Point defects in crystals that contain germanium: defect formation energy and outward shift of the neighbours

For 17 point defects in crystals that contain germanium, the defect formation energy and outward shift of the neighbours were calculated with PET-OMat-S, using UPET 0.3.1, and are given below.

| crystal | crystal structure | defect | defect formation energy (eV) | mean outward shift of neighbours (Å) |
|---|---|---|---|---|
| Si3Ge7C4 | R3m | Ge vacancy (site 5 of 7), cell of 41 atoms | -1.281 | -0.37 |
| Ge7C | P-43m | C vacancy, cell of 31 atoms | -0.334 | -0.04 |
| Si3GeSnC3 | Cm | Si-on-Ge antisite, cell of 32 atoms | -0.199 | -0.03 |
| Si3Ge3C2 | R3m | Ge vacancy (next to 1 C), cell of 31 atoms | 0.105 | 0.12 |
| GeO2 | I-42d | O vacancy, cell of 23 atoms | 0.549 | -0.26 |
| NiPdSiGe | P2_1/m | Ge vacancy, cell of 31 atoms | 1.201 | 0.03 |
| GeBiSbTe4 | – | Te vacancy (next to 3 Ge), sheet, cell of 27 atoms | 1.231 | 0.35 |
| SiGe5Sn2 | R3m | Si vacancy, cell of 31 atoms | 1.270 | -0.46 |
| Si4GeSn3 | R3m | Si vacancy (site 3 of 4), cell of 31 atoms | 1.337 | -0.17 |
| Ge3As4 | P-43m | As vacancy, cell of 27 atoms | 1.374 | -0.33 |
| Si3GeSn2 | P3m1 | Si vacancy (next to 3 Ge and 1 Si), cell of 23 atoms | 1.698 | -0.55 |
| Si7Ge4Sn | Cm | Si vacancy (site 3 of 7), cell of 23 atoms | 2.199 | 0.16 |
| SiGe3C4 | Cm | C vacancy (site 4 of 4), cell of 31 atoms | 2.222 | 0.02 |
| Si3Ge2 | Imm2 | Si vacancy (next to 1 Ge and 3 Si), cell of 29 atoms | 2.553 | -0.55 |
| Pt2SiGe | Pmma | Ge-on-Pt antisite (next to 2 Ge and 4 Si), cell of 32 atoms | 2.820 | 0.08 |
| Si3Ge | Cm | Ge vacancy (site 3 of 3), cell of 23 atoms | 3.494 | -0.13 |
| Ta3Si5Ge | C2 | Si-on-Ta antisite (10-fold site), cell of 27 atoms | 4.094 | 0.01 |

No clear relation between the outward shift of the neighbours and the defect formation energy was seen in this table.

The defects carried no charge. Their energies referred to exchange of atoms with the pure elements.